# Table of bulk modulus, lattice parameter b and maximum zone-centre phonon frequency without LO shift for crystals of space group P2/m

This table covers 10 crystals of space group P2/m. For each crystal it gives the bulk modulus, lattice parameter b and maximum zone-centre phonon frequency without LO shift. The values come from calculations with rVV10, run in the unnamed code.

| crystal | bulk modulus (GPa) | b (Å) | max. phonon at Γ, no LO shift (cm⁻¹) |
|---|---|---|---|
| BiSbTe3 | 34 | 4.4386 | 146.04 |
| Sb4Te4SeS | 36 | 4.2693 | 171.21 |
| HfPdTe4 | 37 | 4.0934 | 167.42 |
| PtWTe4 | 45 | 3.8477 | 175.07 |
| TiPtSe4 | 41 | 3.7157 | 239.24 |
| Hf3TaSe6S2 | 38 | 3.6864 | 296.22 |
| HfPdS4 | 41 | 3.6471 | 327.41 |
| GeSeS | 38 | 3.5884 | 315.48 |
| TiPdS4 | 43 | 3.5250 | 317.73 |
| MoSnS4 | 42 | 3.5185 | 328.18 |

The table shows a tendency. The lattice parameter b mostly falls as the bulk modulus grows. PtWTe4 and GeSeS go against this tendency. The bulk modulus of PtWTe4 is higher, at 45 GPa against 38 GPa. Yet its lattice parameter b is larger, at 3.8477 Å against 3.5884 Å. The bulk modulus ranges from 34 GPa for BiSbTe3 to 45 GPa for PtWTe4.